Distance to the site's neighbours and change in volume per atom of point defects in crystals that contain silver

For 17 point defects in crystals that contain silver I ran PBEsol calculations in VASP 6.6.1 to get the distance to the site's neighbours and change in volume per atom. The values are in the table.

```
crystal,crystal structure,defect,mean distance to neighbours (Å),change in volume (%)
InAg9AuSn,Pm,"Li-doped, cell of 24 atoms",2.89,-0.6
Cs2AgBiBr6,Fm-3m,"Te-doped, cell of 30 atoms",2.81,0.5
Al6Ag,C2/m,"Mg-doped, cell of 28 atoms",2.88,0.7
LiAg2Br3,Cmmm,"Mg-doped, cell of 24 atoms",2.69,0.8
AlCu2Ag,Pm,25% Au,2.73,0.2
Ti2Al5Ag,P2,12.5% W,2.80,-0.5
AgI,wurtzite,"Se-doped, cell of 36 atoms",2.51,-1.8
InCu2Ag3,P-6m2,"Au-doped, cell of 24 atoms",2.88,0.0
Sc2TiAgN4,P-6m2,6.25% C,2.14,0.3
AgO,P4_2/mmc,6.25% Li,2.05,-2.1
TaAgS3,Pnma,25% Ca,2.73,4.9
InAgSe2,P3m1,"P-doped, cell of 36 atoms",2.38,-1.0
Al9CuAg2,P4/mmm,"Si-doped, cell of 48 atoms",2.84,-0.3
Al5Ag,C2/m,"Pd-doped, cell of 36 atoms",2.80,-0.9
AlAg,P3m1,"Au-doped, cell of 32 atoms",2.88,0.0
InAg5,Pmm2,"Hg-doped, cell of 24 atoms",2.97,-0.4
Mg3InAg4,R-3m,"Au-doped, cell of 32 atoms",3.03,-0.1
```

I get the smallest distance to the site's neighbours for AgO with 6.25% Li (2.05 Å) and the largest distance to the site's neighbours for Au-doped Mg3InAg4 (3.03 Å). There is no clear trend linking the change in volume per atom to the distance to the site's neighbours across these rows.